**Table of work function and density of states near the Fermi level for single layers**

This table collects work function and density of states near the Fermi level for 14 single layers, all obtained from LDA calculations in VASP. Structures: relaxed in advance with PBEsol, not with the method used for these values.

```
crystal   work function (eV)  DOS within 0.2 eV of the Fermi level (states/eV per atom)
ReMoTe4                4.633                                                      0.364
SnTeSe                 5.316                                                      0.217
PtMoS4                 5.673                                                      0.527
TiSnS4                 6.453                                                      0.162
Zr2VWTe8               4.854                                                      0.673
CuO                    5.705                                                      0.664
Ti3Se4S2               5.644                                                      0.283
Hf2VSnS8               6.046                                                      0.370
AuC12                  4.900                                                      0.101
ReWS4                  4.555                                                      0.492
VNi3Te8                4.746                                                      0.687
Zr2VWSe8               5.291                                                      0.619
ReSeS                  4.638                                                      0.268
TiTeSe                 5.444                                                      0.521
```

For these crystals, the work function is not a useful indicator of the density of states near the Fermi level. With a work function of 5.673 eV for PtMoS4 and 5.644 eV for Ti3Se4S2, the two are almost equal in work function. Their density of states near the Fermi level, at 0.527 states/eV per atom and 0.283 states/eV per atom, is not.